Table of density and formation energy for crystals that contain yttrium

The table lists the density and formation energy of 11 crystals that contain yttrium, calculated with optB88-vdW in VASP 6.6.1.

<table>
<tr><th>crystal</th><th>structure</th><th>density (g/cm³)</th><th>formation energy (eV/atom)</th></tr>
<tr><td>YAlO3</td><td>R-3c</td><td>5.3</td><td>−3.70</td></tr>
<tr><td>Y6Al2O</td><td>Fm-3m</td><td>4.6</td><td>−0.91</td></tr>
<tr><td>YPb3</td><td>Cu3Au type</td><td>10.2</td><td>−0.31</td></tr>
<tr><td>Ba2YSbO6</td><td>Fm-3m</td><td>6.4</td><td>−3.02</td></tr>
<tr><td>YAlO3</td><td>P6_3/mmc</td><td>4.6</td><td>−3.62</td></tr>
<tr><td>Y6Al2C</td><td>Fm-3m</td><td>4.4</td><td>−0.40</td></tr>
<tr><td>LuYF6</td><td>P2/m</td><td>5.6</td><td>−4.34</td></tr>
<tr><td>YAlO3</td><td>cubic perovskite</td><td>5.4</td><td>−3.60</td></tr>
<tr><td>YSn3</td><td>Cu3Au type</td><td>7.0</td><td>−0.45</td></tr>
<tr><td>LaY4Mg5</td><td>P4/mmm</td><td>3.7</td><td>−0.10</td></tr>
<tr><td>YAlO3</td><td>Pnma</td><td>5.3</td><td>−3.72</td></tr>
</table>

For these crystals, the density is not a useful indicator of the formation energy. The 6 crystals that contain aluminium have a mean density of 4.9 g/cm³. The others average 6.6 g/cm³.